# Results for crystals of space group Cmmm that contain oxygen: minimum direct gaps

Below are 7 crystals of space group Cmmm that contain oxygen. Their minimum direct gaps come from calculations with PBEsol+U, run in SIESTA. Before these calculations, each structure had been relaxed with r2SCAN. The mean atomic mass follows from the formula alone. No calculation of the crystal is needed for it.

| crystal | minimum direct gap (eV) | mean atomic mass (u) |
|---|---|---|
| Ba3Zr2HfO9 | 3.37 | 61.1 |
| Ba3Ti2SnO9 | 2.68 | 51.4 |
| SrCaTi2O6 | 2.54 | 31.9 |
| Ba3HfTi2O9 | 2.52 | 55.3 |
| Ba2SrTi3O9 | 2.31 | 43.3 |
| La4PtO8 | 2.08 | 67.6 |
| La4NiO8 | 0.84 | 57.1 |

Ba3Zr2HfO9 has the largest minimum direct gap in the table, 3.37 eV. At the other end, La4NiO8 has the smallest minimum direct gap, 0.84 eV. We find no clear trend connecting mean atomic mass and minimum direct gap for these crystals. For the minimum direct gap, a mean of 2.72 eV holds for the 4 crystals that contain barium, and a mean of 1.82 eV for the others.

We should keep one limit in mind. These calculations cannot tell us whether every crystal here can actually be made, and some exist only on paper.